### Calculated densities of states near the Fermi level for crystals that contain tantalum

Calculated densities of states near the Fermi level of 8 crystals that contain tantalum (PBE, SIESTA). Structures were relaxed beforehand with PBEsol. The mean atomic mass requires no calculation, only the formula.

| crystal | mean atomic mass (u) | DOS within 0.2 eV of the Fermi level (states/eV per atom) |
|---|---|---|
| Ta4V (Fmmm) | 154.9 | 1.34 |
| TaRh3 (Cu3Au type) | 122.4 | 0.52 |
| Ta2BP (R-3m) | 100.9 | 0.37 |
| TaWN2 (P3m1) | 98.2 | 0.74 |
| TaNbC (P3m1) | 95.3 | 0.30 |
| Ta2NbP3 (Amm2) | 91.3 | 0.17 |
| HfTiTaN3 (Imm2) | 74.9 | 0.36 |
| TiTaAlC (P-3m1) | 67.0 | 0.27 |

Crystals with a higher mean atomic mass mostly have a higher density of states near the Fermi level. Compared with TaWN2, TaRh3 has the higher mean atomic mass (122.4 u against 98.2 u), yet its density of states near the Fermi level of 0.52 states/eV per atom is lower than the 0.74 states/eV per atom of TaWN2. Ta4V has the highest density of states near the Fermi level (1.34 states/eV per atom), Ta2NbP3 the lowest density of states near the Fermi level (0.17 states/eV per atom).